Here are 9 fluorine-doped crystals, each with its maximum gap near the Fermi level and substitution energy as calculated by PBE. The calculations were run in the unnamed code.

```
crystal     crystal structure                     defect  max. gap near the Fermi level (eV)  substitution energy (eV)
Sr2ZrHfO6                I4/m  F-doped, cell of 30 atoms                                 4.0                       1.4
Sc2O3                    C2/m  F-doped, cell of 30 atoms                                 3.4                       0.6
TaNO                   P2_1/c  F-doped, cell of 24 atoms                                 1.9                       0.6
ZrHfTi2O8                Pmm2  F-doped, cell of 24 atoms                                 2.5                       0.1
Zn2GeSnO6                  R3  F-doped, cell of 40 atoms                                 0.9                      -0.1
ZrTi2Pb3O9               P4mm  F-doped, cell of 30 atoms                                 2.1                      -0.1
GaInO3                     Cm  F-doped, cell of 30 atoms                                 0.9                      -0.3
InHO2                  Pmn2_1  F-doped, cell of 32 atoms                                 1.5                      -0.4
La2O3                  P6/mmm  F-doped, cell of 30 atoms                                 1.7                      -0.4
```

The maximum gap near the Fermi level and the substitution energy are broadly linked, in that crystals with a larger maximum gap near the Fermi level mostly show a higher substitution energy. Compare F-doped La2O3 and F-doped Zn2GeSnO6: the maximum gap near the Fermi level is larger for F-doped La2O3 (1.7 eV, against 0.9 eV), while the substitution energy is lower (-0.4 eV, against -0.1 eV).